Maximum zone-centre phonon frequency without LO shift, minimum optical phonon frequency and volume per atom for a set of crystals that contain silver

We calculated maximum zone-centre phonon frequency without LO shift, minimum optical phonon frequency and volume per atom for 9 crystals that contain silver with PBEsol. GPAW was used for all runs. The results are listed below.

```
crystal    structure  max. phonon at Γ, no LO shift (cm⁻¹)  min. optical phonon at Γ (cm⁻¹)  volume per atom (Å³)
Ag5Pt3          R-3m                                206.36                            79.57                15.848
Mg3Ag2Te4      P-43m                                256.35                            22.21                30.116
LaZnAgAs2       P3m1                                194.23                            54.69                22.001
AgInTe2        I-42d                                164.01                            32.09                32.756
CaAgTeF       P4/nmm                                266.48                            55.79                20.067
AlAg           Fd-3m                                231.46                           110.82                16.722
TaCo2Ag       P4/mmm                                264.61                           104.35                13.162
Li2CdAg        F-43m                                356.75                           124.63                16.871
TlAgI2        P4/mmm                                105.38                           -40.82                30.219
```

Of all crystals listed, AgInTe2 has the largest volume per atom (32.756 Å³) and TaCo2Ag the smallest (13.162 Å³). A larger volume per atom tends to go with a lower minimum optical phonon frequency. This is a tendency, not a strict rule. Li2CdAg and Ag5Pt3 go against this tendency. Li2CdAg has the larger volume per atom of the two (16.871 Å³ against 15.848 Å³). Yet its minimum optical phonon frequency is higher: 124.63 cm⁻¹ against 79.57 cm⁻¹. Imaginary phonon frequencies are given as negative numbers in this table. Where one appears, the structure is not stable in this form.